# Calculated Debye temperature, mean nearest-neighbour distance and Poisson's ratio of crystals that contain aluminium

Listed here are 11 crystals that contain aluminium with their Debye temperature, mean nearest-neighbour distance and Poisson's ratio, each obtained from a PET-OMat-S calculation in UPET 0.3.1.

```
crystal     structure  elastic Debye temperature (K)  mean nearest-neighbour distance (Å)  Poisson's ratio
Eu2AlPd2         Fdd2                         203.35                               2.7913            0.322
AlGa6InSb8      F-43m                         238.14                               2.7047            0.235
Al2Au       CdI2 type                         291.63                               2.6908            0.314
Al3Sb2As           Cc                         308.21                               2.5608            0.253
Al2In2BiP3       Amm2                         282.13                               2.4987            0.274
AlCoNi           P3m1                         472.80                               2.4874            0.295
AlIn2BP4           Cm                         385.00                               2.2346            0.276
Sc7AlN8          P2/m                         865.09                               2.2170            0.203
Sc5Al2N7         R-3m                         883.75                               2.1900            0.209
ScAl2GaN4      P4/mmm                         879.77                               2.0544            0.206
AlGa2AsN2        P3m1                         453.32                               2.0236            0.273
```

At 2.7913 Å, the mean nearest-neighbour distance of Eu2AlPd2 is the largest in the set, while AlGa2AsN2 comes lowest with 2.0236 Å. Where the mean nearest-neighbour distance is larger, the Debye temperature is usually lower. Against this trend, Sc7AlN8 has a larger mean nearest-neighbour distance than AlGa2AsN2 (2.2170 Å and 2.0236 Å), but its Debye temperature of 865.09 K is higher than the 453.32 K of AlGa2AsN2. Although AlIn2BP4 and Sc7AlN8 have nearly the same mean nearest-neighbour distance (2.2346 Å and 2.2170 Å), their Debye temperatures differ clearly, at 385.00 K and 865.09 K. Whether each of these crystals can actually be made is not shown by such calculations. Some of them exist only on paper.